The table lists the density and volume per atom of 9 crystals of space group I-4m2 that contain lead, calculated with r2SCAN in VASP. The mean atomic mass does not come from the calculations. It follows directly from the formula.

```
crystal    mean atomic mass (u)  density (g/cm³)  volume per atom (Å³)
Au4GePb                  177.95           14.301                20.662
SnPb                     162.95            8.991                30.095
PbBiSbTe4                149.76            6.927                35.903
ScPbBiTe4                138.79            6.619                34.819
Pb4TeSeS2                137.44            7.720                29.561
SiPb                     117.64            8.045                24.282
Ge5Pb                     95.06            6.160                25.624
Si2Pb                     87.79            5.603                26.020
SiPbO4                    49.88            6.839                12.111
```

Crystals with a higher mean atomic mass mostly have a higher density as well. Compare PbBiSbTe4 and SiPb. The mean atomic mass of PbBiSbTe4 is higher, 149.76 u against 117.64 u, yet its density of 6.927 g/cm³ is lower than the 8.045 g/cm³ of SiPb. Density is mean atomic mass divided by volume per atom. For PbBiSbTe4 the volume per atom is 35.903 Å³, against 24.282 Å³ for SiPb, and this is enough to make PbBiSbTe4 the less dense crystal although its atoms are heavier. The pair of Ge5Pb and SiPbO4 likewise runs against the trend. Although Ge5Pb has a higher mean atomic mass (95.06 u, against 49.88 u), its density is lower, at 6.160 g/cm³ compared with 6.839 g/cm³ for SiPbO4. Although Ge5Pb has heavier atoms than SiPbO4, it has the lower density. The volume per atom explains this fully: 25.624 Å³ for Ge5Pb against 12.111 Å³ for SiPbO4. Density equals mean atomic mass over volume per atom, so the larger volume outweighs the heavier atoms. At 14.301 g/cm³, the density of Au4GePb is the highest in the set. Si2Pb has the lowest, 5.603 g/cm³. Some of these crystals exist only on paper, and calculations of this kind do not show whether all of them can be made.